# Data on films with (001) faces: ionisation energy, band gap and electron affinity

The table below lists the ionisation energy, band gap and electron affinity of 7 films with (001) faces, all calculated with PBEsol in ABINIT.

```json
[
  {"crystal": "BaO(001)", "crystal structure": "rock salt", "film": "8.4 Å", "ionisation energy (eV)": 3.16, "band gap (eV)": 2.068, "electron affinity (eV)": 1.092},
  {"crystal": "ScInN2(001)", "crystal structure": "I4_1/amd", "film": "9.1 Å", "ionisation energy (eV)": 3.88, "band gap (eV)": 0.264, "electron affinity (eV)": 3.615},
  {"crystal": "Sc4InN5(001)", "crystal structure": "I4/m", "film": "4.5 Å", "ionisation energy (eV)": 3.94, "band gap (eV)": 1.423, "electron affinity (eV)": 2.516},
  {"crystal": "AlN(001)", "crystal structure": "rock salt", "film": "10.1 Å", "ionisation energy (eV)": 4.86, "band gap (eV)": 3.416, "electron affinity (eV)": 1.445},
  {"crystal": "BaTiAg2Se4(001)", "crystal structure": "I222", "film": "8.4 Å", "ionisation energy (eV)": 5.47, "band gap (eV)": 1.103, "electron affinity (eV)": 4.362},
  {"crystal": "LiI(001)", "crystal structure": "rock salt", "film": "8.9 Å", "ionisation energy (eV)": 6.02, "band gap (eV)": 4.251, "electron affinity (eV)": 1.766},
  {"crystal": "Ti3Se2O4(001)", "crystal structure": "–", "film": "7 Å, Se at the surface", "ionisation energy (eV)": 6.20, "band gap (eV)": 0.630, "electron affinity (eV)": 5.570}
]
```

The electron affinity and the band gap tend to move in opposite directions: where the electron affinity is larger, the band gap is mostly smaller. The tendency does not hold for every pair. LiI(001) has the larger electron affinity (1.766 eV against 1.092 eV for BaO(001)), yet its band gap of 4.251 eV is larger than that of BaO(001), at 2.068 eV. Of all the crystals in the table, LiI(001) shows the largest band gap (4.251 eV) and ScInN2(001) the smallest (0.264 eV).